Computed values for point defects in crystals that contain oxygen: maximum atomic spin moment and maximum gap near the Fermi level

We look at 9 point defects in crystals that contain oxygen in this table. The columns hold the maximum atomic spin moment and maximum gap near the Fermi level. Every value was calculated with the unnamed code using r2SCAN+D3(BJ). The crystal structures were relaxed beforehand, with r2SCAN.

```
crystal,crystal structure,defect,max. spin moment of an atom (μB),max. gap near the Fermi level (eV)
MgCdSn2O6,R3,"Al-doped, cell of 40 atoms",0.11,2.49
Li2GeO3,Cmc2_1,"F-doped, cell of 36 atoms",0.14,2.08
Li3BiO4,P2/c,12.5% F,0.23,1.86
Sr3As2O8,R-3m,"Sn-doped, cell of 26 atoms",0.30,3.61
LuVO4,I4_1/amd,"Lu vacancy, cell of 35 atoms",0.36,2.88
Ta2O5,Cmmm,"As-doped, cell of 28 atoms",0.38,0.79
Y2Sc4O9,R3,"Sc vacancy (5-fold site), cell of 59 atoms",0.49,2.93
La2Si2O7,P2_1/m,"N-doped, cell of 44 atoms",0.53,3.22
CaSeO4,I4_1/a,"N-doped, cell of 24 atoms",0.57,1.89
```

Now compare maximum atomic spin moment and maximum gap near the Fermi level. In this table there is no clear relation between them. Which crystal has the largest maximum gap near the Fermi level? It is Sn-doped Sr3As2O8, at 3.61 eV. The smallest belongs to As-doped Ta2O5, at 0.79 eV.